Crystals that contain tin: calculated transverse speed of sound and volume per atom

We consider 9 crystals that contain tin. Their transverse speed of sound and volume per atom were calculated at the GFN1-xTB level with tblite and are listed in the table.

```
crystal             transverse speed of sound (km/s)  volume per atom (Å³)
Si5GeSn2 (Cm)                                  2.815                 24.30
SiSn (zinc blende)                             2.323                 27.46
Ge7Sn (Pmn2_1)                                 2.338                 25.18
Si5Sn (C2/m)                                   3.489                 23.42
Si3Ge5Sn2 (Imm2)                               2.646                 24.84
Si2Ge3Sn (Cmc2_1)                              2.744                 24.40
Si2Ge4SnPb (I-4)                               2.355                 26.08
Si2GeSn (Fmm2)                                 2.365                 25.94
Si3GeSn2 (Imm2)                                2.393                 25.51
```

The volume per atom and the transverse speed of sound broadly move in opposite directions: a larger volume per atom usually goes with a lower transverse speed of sound. Compared with Ge7Sn, Si2GeSn has a larger volume per atom (25.94 Å³ versus 25.18 Å³) but a transverse speed of sound that is higher (2.365 km/s versus 2.338 km/s), contrary to the general tendency. The volume per atom ranges from 23.42 Å³ for Si5Sn to 27.46 Å³ for SiSn.